Calculated electron affinity and minimum direct gap of films with (110) faces

For 12 films with (110) faces, we calculated the electron affinity and minimum direct gap with PBEsol+D3(BJ), using GPAW 26.7.0, and the results are collected in the table below. All structures had previously been relaxed with r2SCAN, a different method from the one used for the properties.

| crystal | crystal structure | film | electron affinity (eV) | minimum direct gap (eV) |
|---|---|---|---|---|
| Rb2SiF6(110) | Fm-3m | 11.9 Å | 1.34 | 6.7 |
| CsKF2(110) | P4/mmm | 11.4 Å | 0.72 | 4.5 |
| Li2SiO3(110) | Cmc2_1 | 14.0 Å | 1.34 | 4.4 |
| Ga2SeS(110) | Pmn2_1 | 10.4 Å | 4.16 | 1.4 |
| GaAs(110) | zinc blende | 8.0 Å | 3.90 | 1.4 |
| CuBr(110) | zinc blende | 8.1 Å | 3.76 | 1.3 |
| MgTe(110) | rock salt | 8.4 Å | 3.93 | 0.9 |
| SrCaPCl(110) | P4/mmm | 12.1 Å | 2.70 | 0.7 |
| GaSb(110) | zinc blende | 13.0 Å | 3.93 | 0.7 |
| HgS(110) | zinc blende | 10.4 Å | 5.04 | 0.5 |
| CdGeAs2(110) | I-42d | 6.3 Å | 4.62 | 0.5 |
| InSb(110) | zinc blende | 13.8 Å | 4.09 | 0.5 |

In general, the minimum direct gap is smaller where the electron affinity is larger, although the trend is not strict. An exception is Ga2SeS(110): its electron affinity is larger than that of SrCaPCl(110) (4.16 eV against 2.70 eV), yet its minimum direct gap is larger (1.4 eV against 0.7 eV).